For 19 point defects in crystals that contain sulfur, the distance to the site's neighbours and change in volume per atom were calculated with PET-MAD-S 1.6 in UPET 0.3.1 and collected in the table below.

```
crystal      crystal structure                                                             defect  mean distance to neighbours (Å)  change in volume (%)
Cd3HgSe2S2                Pmm2                                         As-doped, cell of 32 atoms                             2.55                   0.1
Cu2ZnSnS4                  I-4                                         Cd-doped, cell of 32 atoms                             2.50                   0.0
AlAgS2                    P3m1                                                           12.5% Se                             2.49                   2.2
SnS                  rock salt                                         Pb-doped, cell of 32 atoms                             2.96                   0.5
Ga2HgS4                    I-4                      25% Si, +1% biaxial strain in the (001) plane                             2.16                  -0.7
PdS                  NiAs type  P-doped, +2% biaxial strain in the (0001) plane, cell of 36 atoms                             2.39                   0.0
InCuSeS                    R3m                                         Sn-doped, cell of 28 atoms                             2.69                   0.6
Cu2SeS                    P3m1                                                           16.7% Sb                             2.59                   0.7
Nb3S4                   P6_3/m                                          V-doped, cell of 28 atoms                             2.56                  -1.1
MgZn2CdS4                 P3m1                                         Hg-doped, cell of 32 atoms                             2.52                   0.2
Zn3Hg3Se2S4               P3m1                                          P-doped, cell of 36 atoms                             2.42                  -1.0
ZnHgSeS                     Cm                  12.5% Au, −3% biaxial strain in the (10-10) plane                             2.53                   0.7
Pb5Se2S3                  R-3m                                                             20% Ag                             2.80                  -7.1
Cd3Hg2SeS4                 R3m                                                             25% In                             2.55                   0.8
SnPb5Te4S2                  Pm                                         Bi-doped, cell of 24 atoms                             3.11                  -1.1
Zn4HgS5                    R3m                                                             20% Cl                             2.53                   4.9
Cd2SeS                    R-3m                                                           14.3% Br                             2.96                   0.5
CaPbS2                    R-3m                                         Se-doped, cell of 28 atoms                             2.99                   0.8
ReTeS                    F-43m                                                             25% As                             2.47                   1.1
```

Between the distance to the site's neighbours and the change in volume per atom, the table revealed no consistent tendency. The distance to the site's neighbours ranged from 2.16 Å for Ga2HgS4 with 25% Si to 3.11 Å for Bi-doped SnPb5Te4S2. V-doped Nb3S4 and Zn4HgS5 with 20% Cl had nearly the same distance to the site's neighbours, 2.56 Å and 2.53 Å, but clearly different values of change in volume per atom, -1.1 % and 4.9 %.